For 17 crystals that contain hafnium, the table gives mean nearest-neighbour distance, effective hole mass and minimum direct gap as calculated with r2SCAN in the unnamed plane-wave code. Unlike the other columns, the mean atomic mass comes from the formula, not from the calculations.

| crystal | structure | mean atomic mass (u) | mean nearest-neighbour distance (Å) | hole mass (mₑ) | minimum direct gap (eV) |
|---|---|---|---|---|---|
| Ba2HfSe4 | I4/mmm | 109.86 | 2.7881 | 0.772 | 1.02 |
| Zr3HfSe8 | I-42m | 90.33 | 2.6347 | 0.393 | 1.05 |
| HfSnS4 | Imma | 70.91 | 2.5536 | 0.739 | 0.76 |
| HfSnS4 | P2_1/m | 70.91 | 2.5394 | 1.030 | 1.01 |
| ZrHf2SnS8 | I-42m | 68.62 | 2.4839 | 0.660 | 1.59 |
| HfCdN2 | I4_1/amd | 79.73 | 2.2160 | 0.596 | 2.06 |
| KLaHf2O6 | Amm2 | 63.10 | 2.1911 | 1.407 | 4.28 |
| ZrHf2SnO8 | R3m | 57.91 | 2.1882 | 0.906 | 3.61 |
| LaHfNO2 | I2_12_12_1 | 72.68 | 2.1750 | 1.158 | 3.08 |
| KScHf2O6 | P4/mmm | 53.70 | 2.1721 | 1.293 | 2.41 |
| Hf3N2O3 | Cmcm | 76.44 | 2.0868 | 0.947 | 3.88 |
| Hf2Sn3O10 | Cmmm | 58.21 | 2.0678 | 1.726 | 3.17 |
| HfTiPb2O6 | I4mm | 73.68 | 2.0513 | 0.541 | 3.09 |
| HfSiSn2O8 | Pm | 47.67 | 1.9388 | 1.783 | 2.70 |
| CaHfAl2O6 | R32 | 36.85 | 1.9300 | 0.961 | 4.56 |
| HfTi3O8 | P-42m | 37.51 | 1.9009 | 1.580 | 2.95 |
| HfTiSiSnO8 | I-4m2 | 41.76 | 1.8125 | 1.509 | 3.20 |

As a rule, a higher mean atomic mass goes with a smaller effective hole mass in this table. Hf2Sn3O10 runs against this: its mean atomic mass is higher than that of CaHfAl2O6 (58.21 u against 36.85 u), yet its effective hole mass, 1.726 mₑ, is larger than the 0.961 mₑ of CaHfAl2O6.